### Calculated Fermi velocity and density of states near the Fermi level of crystals that contain gold

The table lists the Fermi velocity and density of states near the Fermi level of 9 crystals that contain gold, calculated with PBE in FLEUR MaX-R8.1. All structures were taken from prior relaxations with r2SCAN. Mean atomic masses were taken from the chemical formulas, not from the calculations.

\begin{tabular}{lrrr}
\hline
crystal & mean Fermi velocity (×10⁵ m/s) & mean atomic mass (u) & DOS within 0.2 eV of the Fermi level (states/eV per atom) \\
\hline
MgAg2Au (Heusler) & 12.427 & 109.25 & 0.296 \\
LiAu (CsCl type) & 11.087 & 101.95 & 0.244 \\
InAg2Au (P3m1) & 10.857 & 131.88 & 0.234 \\
MgAu (P4/nmm) & 9.341 & 110.64 & 0.352 \\
CuAgAuSn (P3m1) & 9.027 & 121.77 & 0.391 \\
InAuPdSn (F-43m) & 7.504 & 134.23 & 0.518 \\
AuBiTeSe (R3m) & 7.016 & 153.13 & 0.306 \\
AuPd2Sn (P-6m2) & 6.594 & 132.13 & 0.332 \\
InAuPdSb (F-43m) & 5.087 & 134.99 & 0.790 \\
\hline
\end{tabular}

The Fermi velocity mostly fell as the mean atomic mass rose across the table. MgAg2Au (mean atomic mass 109.25 u, Fermi velocity 12.427 ×10⁵ m/s) and LiAu (mean atomic mass 101.95 u, Fermi velocity 11.087 ×10⁵ m/s) did not fit: the crystal with the higher mean atomic mass had the higher Fermi velocity. With an almost equal mean atomic mass, at 131.88 u and 132.13 u, InAg2Au and AuPd2Sn still differed in the Fermi velocity, at 10.857 ×10⁵ m/s and 6.594 ×10⁵ m/s. Averaged over the 3 crystals that contain palladium, the Fermi velocity was 6.395 ×10⁵ m/s, against 9.959 ×10⁵ m/s for the rest.